We ran WC calculations in SIESTA on 10 crystals of 5 elements, and the table shows the resulting formation energy, effective electron mass and band gap.

```
crystal	structure	formation energy (eV/atom)	electron mass (mₑ)	band gap (eV)
MgZn2Al3Sb3Te3	Cm	-0.275	0.1	1.4
ScAlGaInS6	R3	-1.100	0.5	1.4
KMgZn3AsO3	Amm2	-1.164	0.1	0.6
KMg2Zn2AsO3	Amm2	-1.397	0.1	0.7
KMg3ZnAsO3	Amm2	-1.567	0.1	1.0
Li3AlGa2S3O3	P1	-1.638	0.8	2.3
BaNaRePbO6	F-43m	-2.005	0.8	1.8
ScAlGaBiO6	R3	-2.428	0.7	2.7
LiTaNbAgO6	R3	-2.464	1.3	2.0
SrHfTiPbO6	F-43m	-3.011	0.7	2.5
```

- Of all the crystals in the table, ScAlGaBiO6 has the largest band gap at 2.7 eV, while KMgZn3AsO3 has the smallest at 0.6 eV.
- Crystals with a larger effective electron mass mostly have a larger band gap as well, although the trend is not strict.
- One exception to this is LiTaNbAgO6, which has a larger effective electron mass than ScAlGaBiO6 (1.3 mₑ against 0.7 mₑ), yet its band gap of 2.0 eV is smaller than the 2.7 eV of ScAlGaBiO6.
- For the 3 crystals that contain arsenic, the band gap averages 0.8 eV, whereas the other crystals come to 2.0 eV on average.